## Elastic constant C12, elastic constant C44 and volume per atom of crystals that contain tin: calculated values

We calculated the elastic constant C12, elastic constant C44 and volume per atom of 17 crystals that contain tin with MACE-MPA-0+D3(BJ), using MACE 0.3.16, and collected the results in the table below. Unlike the other columns, the mean atomic mass was derived from the formula rather than calculated. These results did not indicate whether all listed crystals are accessible in practice, and some of them have been described only on paper.

| crystal | structure | C12 (GPa) | mean atomic mass (u) | C44 (GPa) | volume per atom (Å³) |
|---|---|---|---|---|---|
| Si4SnC5 | I-4m2 | 31 | 29 | 164 | 11.32 |
| Si7SnC8 | P3m1 | 130 | 26 | 115 | 11.00 |
| Si4SnC5 | R3m | 120 | 29 | 102 | 11.41 |
| Si4SnC5 | P3m1 | 114 | 29 | 100 | 11.40 |
| Sr2ZrSnO6 | P4/m | 94 | 48 | 84 | 13.82 |
| BaSrZrSnO6 | P4/mmm | 78 | 53 | 75 | 14.45 |
| KLaSn2O6 | P4/mmm | 78 | 51 | 75 | 13.57 |
| Mg2TiSnO6 | R3 | 130 | 31 | 72 | 10.96 |
| HfGe2SnO8 | I-4 | 166 | 48 | 55 | 10.46 |
| ZrPdSn | half-Heusler | 102 | 105 | 53 | 21.05 |
| SnPbBi2O6 | R3 | 127 | 84 | 26 | 15.83 |
| ZnSn7O8 | I4mm | 82 | 64 | 16 | 17.70 |
| Hf2TiSnO8 | I-42m | 143 | 54 | 15 | 10.92 |
| TiSnS4 | P3m1 | 40 | 49 | 11 | 20.62 |
| Sn5Se2S8 | P3m1 | 43 | 67 | 11 | 22.95 |
| SnSeS | P3m1 | 38 | 77 | 9 | 23.99 |
| VSnS4 | P3m1 | 39 | 50 | 5 | 19.67 |

Crystals with a higher elastic constant C12 mostly showed a smaller volume per atom. Against this tendency, the elastic constant C12 of ZrPdSn (102 GPa) exceeded that of Si4SnC5 (I-4m2) (31 GPa), while the volume per atom of ZrPdSn, at 21.05 Å³, was larger than that of Si4SnC5 (I-4m2), at 11.32 Å³. The extremes of the elastic constant C12 were 166 GPa for HfGe2SnO8 and 31 GPa for Si4SnC5 (I-4m2).